This table holds calculated ionisation energy, minimum direct gap and electron affinity for 10 films that contain antimony. The method is PBEsol, the program GPAW. Before these calculations, all structures had been relaxed with r2SCAN.

| crystal | crystal structure | film | ionisation energy (eV) | minimum direct gap (eV) | electron affinity (eV) |
|---|---|---|---|---|---|
| InSb(110) | zinc blende | 4.6 Å | 4.711 | 1.42 | 3.59 |
| Al2GaSb3(010) | Imm2 | 13.1 Å | 4.606 | 1.10 | 4.00 |
| Ga3InSb2As2(11-20) | P3m1 | 8.6 Å | 4.829 | 1.09 | 3.74 |
| Al3SbPN(010) | Cm | 7.3 Å | 4.914 | 1.07 | 3.84 |
| In2SbAs(11-20) | R3m | 8.9 Å | 4.662 | 0.79 | 3.88 |
| GaInSbP(11-20) | P3m1 | 6.3 Å | 4.864 | 0.71 | 4.54 |
| Na3Sb(0001) | P6_3/mmc | 14.3 Å | 2.838 | 0.55 | 2.29 |
| KCdSb(100) | P4/nmm | 4.8 Å | 2.886 | 0.50 | 2.39 |
| Al2GaSb2As(010) | Imm2 | 6.4 Å | 4.865 | 0.43 | 4.69 |
| PtSbAs(001) | P2_13 | 6.2 Å | 4.914 | 0.34 | 4.61 |

Of all entries, Al2GaSb2As(010) has the largest electron affinity (4.69 eV) and Na3Sb(0001) the smallest (2.29 eV). In most cases, the crystals with the higher ionisation energy also have the larger electron affinity. One exception is Ga3InSb2As2(11-20). Its ionisation energy is higher than that of Al2GaSb3(010), 4.829 eV against 4.606 eV, but its electron affinity is smaller, 3.74 eV against 4.00 eV.